Calculations with r2SCAN in VASP 6.6.1 supplied the band gap, lattice parameter c and lattice parameter b for the 16 crystals of space group Pmc2_1 that contain nitrogen listed here.

\begin{tabular}{lrrr}
\hline
crystal & band gap (eV) & c (Å) & b (Å) \\
\hline
In2PN & 0.000 & 6.294 & 6.6718 \\
GaInSbN & 0.000 & 6.198 & 6.8995 \\
Ga2PN & 0.551 & 5.763 & 6.0915 \\
WMoN2 & 0.000 & 5.669 & 5.0230 \\
Al2PN & 1.002 & 5.618 & 6.0413 \\
ScInN2 & 2.100 & 5.514 & 6.1276 \\
ZnInNO & 0.476 & 5.486 & 5.8083 \\
GaInN2 & 0.844 & 5.462 & 5.8612 \\
InAlN2 & 1.798 & 5.374 & 5.7725 \\
Zn3MoN4 & 0.706 & 5.358 & 5.6470 \\
InBPN & 0.000 & 5.217 & 6.2281 \\
ZnGaNO & 1.640 & 5.212 & 5.6056 \\
GaBPN & 0.766 & 5.151 & 5.6819 \\
GaAlN2 & 3.558 & 5.097 & 5.4423 \\
ZnAlNO & 2.496 & 5.089 & 5.5194 \\
AlBN2 & 4.755 & 4.554 & 5.0030 \\
\hline
\end{tabular}

In the series Al2PN 1.002 eV, Ga2PN 0.551 eV, In2PN 0.000 eV, only one element changes, moving down a group of the periodic table, and the band gap falls at every step. The table points to an inverse tendency: the band gap mostly declines as the lattice parameter c grows.

The trend fails for Al2PN against InBPN: Al2PN leads in lattice parameter c (5.618 Å against 5.217 Å), but its band gap is larger (1.002 eV against 0.000 eV). GaBPN and GaAlN2 have nearly the same lattice parameter c, 5.151 Å and 5.097 Å, but clearly different band gaps: 0.766 eV and 3.558 eV.

Whether all of these crystals can be prepared is not something these calculations can settle, and several of them have so far existed only in theory.